# Results for crystals of three elements: volume per atom, longitudinal speed of sound, Debye temperature and elastic constant C12

The table below lists volume per atom, longitudinal speed of sound, Debye temperature and elastic constant C12 for 10 crystals of three elements, all calculated with SevenNet-0 in SevenNet.

| crystal | structure | volume per atom (Å³) | longitudinal speed of sound (km/s) | elastic Debye temperature (K) | C12 (GPa) |
|---|---|---|---|---|---|
| NaAlTe2 | P3m1 | 35.5 | 2.57 | 113.7 | 15.2 |
| ZrTaCl6 | Fm-3m | 30.3 | 4.26 | 258.5 | 2.8 |
| Ca3GeS | Pm-3m | 29.2 | 5.74 | 333.7 | 22.4 |
| MgGa2Se4 | I-4 | 26.2 | 3.61 | 223.7 | 24.0 |
| K2MgH4 | I4/mmm | 16.0 | 5.85 | 451.1 | 16.7 |
| Ce2YO3 | P-3m1 | 15.0 | 5.68 | 380.5 | 123.9 |
| Li4NiF7 | F-43m | 12.6 | 4.99 | 311.1 | 41.2 |
| CoNiRu2 | P-6m2 | 12.5 | 5.37 | 330.1 | 230.5 |
| Zn4CuO5 | I-4m2 | 12.3 | 5.58 | 340.6 | 84.1 |
| TaW2C3 | P-6m2 | 11.0 | 5.79 | 430.8 | 252.9 |

The volume per atom is largest for NaAlTe2, at 35.5 Å³, and smallest for TaW2C3, at 11.0 Å³. Sorting by volume per atom mostly sorts by elastic constant C12 in reverse: crystals with a larger volume per atom generally show a lower elastic constant C12. The trend breaks for NaAlTe2 and ZrTaCl6. With 35.5 Å³ against 30.3 Å³, the volume per atom of NaAlTe2 is larger, while its elastic constant C12 of 15.2 GPa is higher than the 2.8 GPa of ZrTaCl6. Although CoNiRu2 and Zn4CuO5 nearly match in volume per atom, at 12.5 Å³ and 12.3 Å³, they are well apart in elastic constant C12, at 230.5 GPa and 84.1 GPa.